Below are mean nearest-neighbour distance, minimum direct gap, surface energy and ionisation energy of 8 films that contain zirconium, all computed with r2SCAN in the unnamed code.

| crystal | crystal structure | film | mean nearest-neighbour distance (Å) | minimum direct gap (eV) | surface energy (J/m²) | ionisation energy (eV) |
|---|---|---|---|---|---|---|
| SrZrO2(11-20) | R3m | 5.4 Å | 2.07 | 0.19 | 0.5 | 2.702 |
| ZrCoBi(110) | half-Heusler | 11.0 Å | 2.57 | 0.31 | 1.6 | 4.044 |
| ZrZnN2(11-20) | P3m1 | 6.5 Å | 1.94 | 2.65 | 1.5 | 4.540 |
| ZrGeTe4(110) | Cmc2_1 | 11.6 Å | 2.72 | 0.67 | 0.6 | 4.870 |
| SrZrTiPbO6(100) | I-4 | 5.7 Å | 1.98 | 3.77 | 0.9 | 5.038 |
| Sr2ZrTiO6(100) | I4/m | 8.4 Å | 2.05 | 3.36 | 1.2 | 6.260 |
| ZrTi3O8(010) | Cmmm | 9.8 Å | 1.91 | 1.92 | 1.0 | 7.360 |
| ZrHfO4(100) | P2_1 | 15.3 Å | 2.05 | 4.02 | 1.8 | 7.529 |

The ionisation energy is mostly higher where the minimum direct gap is larger. Against this tendency, the minimum direct gap of SrZrTiPbO6(100) exceeds that of ZrTi3O8(010) (3.77 eV against 1.92 eV), while its ionisation energy is lower: 5.038 eV against 7.360 eV. Averaged over the 3 crystals that contain titanium, the minimum direct gap is 3.02 eV. Over the remaining crystals it is 1.57 eV. The largest minimum direct gap belongs to ZrHfO4(100) (4.02 eV), the smallest to SrZrO2(11-20) (0.19 eV).